The table lists band gap and formation energy for 11 crystals that contain cadmium. All values were calculated with RPBE in VASP.

| crystal | band gap (eV) | formation energy (eV/atom) |
|---|---|---|
| CaCd (CsCl type) | 0.00 | −0.3461 |
| Mg3CdO4 (P-43m) | 2.04 | −2.0757 |
| Zn2CdSb2P4 (P-42m) | 0.00 | 0.1596 |
| Mg2CdO3 (P3m1) | 1.10 | −1.9227 |
| BeCdSn2P4 (I-4) | 0.72 | −0.1360 |
| Ti2CdN2 (P4mm) | 0.00 | −0.7220 |
| Hf2Cd (I4/mmm) | 0.00 | −0.0667 |
| CdTe (rock salt) | 0.00 | −0.2862 |
| Mg2CdHgSe4 (Pmm2) | 0.98 | −0.7677 |
| CdSnP2 (I-42d) | 0.24 | −0.1120 |
| Cd2TeSe (P3m1) | 0.25 | −0.5477 |

Crystals with a larger band gap tend to have a lower formation energy. Exceptions exist. Take BeCdSn2P4: its band gap, 0.72 eV, is larger than that of Ti2CdN2, 0.00 eV. Yet its formation energy, −0.1360 eV/atom, is higher than that of Ti2CdN2, −0.7220 eV/atom. The highest formation energy belongs to Zn2CdSb2P4 (0.1596 eV/atom), and the lowest formation energy to Mg3CdO4 (−2.0757 eV/atom).